Crystals that contain iridium: calculated minimum optical phonon frequency, longitudinal speed of sound, Poisson's ratio and shear modulus

For 9 crystals that contain iridium, the minimum optical phonon frequency, longitudinal speed of sound, Poisson's ratio and shear modulus given below were obtained from SevenNet-0 calculations performed with SevenNet 0.13.0.

```
crystal           min. optical phonon at Γ (cm⁻¹)  longitudinal speed of sound (km/s)  Poisson's ratio  shear modulus (GPa)
Co5Ir3 (Fmm2)                                72.5                                 4.6            0.399                 52.1
TaRhIr2 (P4/mmm)                             48.3                                 4.6            0.405                 62.3
FeCoPdIr (Pmmm)                              79.7                                 4.2            0.348                 52.8
V5Ir (Cmmm)                                  80.0                                 5.8            0.409                 47.1
IrRu6 (P-3m1)                                17.0                                 5.0            0.454                 27.9
Al5CuIr (P-6m2)                              20.2                                 5.1            0.384                 29.9
CoIrSi2 (Pmn2_1)                             80.9                                 5.0            0.364                 51.5
PdPt2IrSi4 (Pm)                              24.6                                 3.9            0.430                 20.5
Li3IrN (Pm-3m)                              124.6                                 3.1            0.280                 19.0
```

In general, a higher minimum optical phonon frequency is accompanied by a lower Poisson's ratio. An exception is V5Ir: its minimum optical phonon frequency (80.0 cm⁻¹) is higher than that of Al5CuIr (20.2 cm⁻¹), yet its Poisson's ratio (0.409) is higher than that of Al5CuIr (0.384). The minimum optical phonon frequency is highest for Li3IrN (124.6 cm⁻¹) and lowest for IrRu6 (17.0 cm⁻¹).